Using UPET, PET-OMat-S calculations were carried out for 17 crystals that contain yttrium. The table holds their calculated mean nearest-neighbour distance and density. The mean atomic mass column followed directly from each formula and was not calculated.

```
crystal,structure,mean atomic mass (u),mean nearest-neighbour distance (Å),density (g/cm³)
SmY,P4/mmm,119.63,3.596,6.021
YSb2,P6/mmm,110.81,3.154,6.772
YAgPb,P-62m,134.66,3.005,8.927
ErYNi2Sb2,P-4m2,102.85,2.738,8.073
YGaInP3,C2/m,61.06,2.673,4.886
YZr2Al3Ni3,Ima2,58.71,2.583,5.837
CeYZn2Cu2P4,Pm,61.08,2.483,5.566
YFeS3,cubic perovskite,48.19,2.443,4.353
LaY3O6,R3,50.16,2.259,5.406
Y2AlGa3N6,P3m1,41.50,2.202,6.161
Y2Sc3AlN6,Cm,35.31,2.171,4.772
Y3GaN4,P3m1,49.06,2.166,4.895
YScO3,Pnma,36.37,2.131,4.826
YAl2GaN4,P2/m,33.58,2.105,5.364
YCuO2,P6_3/mmc,46.11,1.946,4.921
Y2WSiO8,I-4,43.14,1.849,6.016
YInSi2O7,C2,33.81,1.747,4.373
```

The mean nearest-neighbour distance mostly rose with the mean atomic mass across the table. Against this, YCuO2 had a higher mean atomic mass than Y2Sc3AlN6 (46.11 u and 35.31 u), while its mean nearest-neighbour distance was smaller (1.946 Å and 2.171 Å). A further departure was recorded for Y3GaN4 relative to Y2AlGa3N6. Its mean atomic mass was higher (49.06 u against 41.50 u), and its mean nearest-neighbour distance was nevertheless smaller (2.166 Å against 2.202 Å).